### Change in volume per atom and distance to the site's neighbours calculated for point defects in crystals that contain sulfur

Using the unnamed code, we computed the change in volume per atom and distance to the site's neighbours of 12 point defects in crystals that contain sulfur at the PBE+D3(BJ) level. The results are listed in the table.

| crystal | crystal structure | defect | change in volume (%) | mean distance to neighbours (Å) |
|---|---|---|---|---|
| VWSeS3 | P3m1 | Cr-doped, cell of 24 atoms | −0.856 | 2.3703 |
| Zr3Se4S2 | P-3m1 | As-doped, cell of 36 atoms | −0.673 | 2.6560 |
| Hf2TeSe2S | P3m1 | 11.1% Br | −0.022 | 2.7782 |
| Al2SeS | P-6m2 | As-doped, cell of 72 atoms | 0.009 | 2.4154 |
| Ga3InSe3S | P3m1 | 8.33% Cd | 0.471 | 2.5939 |
| W4SeS7 | P3m1 | Sb-doped, cell of 48 atoms | 0.608 | 2.7759 |
| Pt2TeSe2S | P3m1 | As-doped, cell of 24 atoms | 0.634 | 2.5354 |
| NbWSe2S2 | Cm | Sb-doped, cell of 36 atoms | 1.010 | 2.8381 |
| VMo3S8 | Imm2 | Nb-doped, cell of 24 atoms | 1.182 | 2.4279 |
| Mo4Se5S3 | Cm | Sb-doped, cell of 24 atoms | 3.427 | 2.6534 |
| WMoSe2S2 | Pm | Sb-doped, cell of 24 atoms | 3.691 | 2.6114 |
| PtSeS | P3m1 | 25% Cl | 3.706 | 2.5846 |

Of all entries, the distance to the site's neighbours is largest for Sb-doped NbWSe2S2, at 2.8381 Å, and smallest for Cr-doped VWSeS3, at 2.3703 Å. No systematic correlation between the distance to the site's neighbours and the change in volume per atom is apparent in these data. Ga3InSe3S with 8.33% Cd and PtSeS with 25% Cl have nearly the same distance to the site's neighbours (2.5939 Å and 2.5846 Å) but clearly different values of the change in volume per atom (0.471 % and 3.706 %).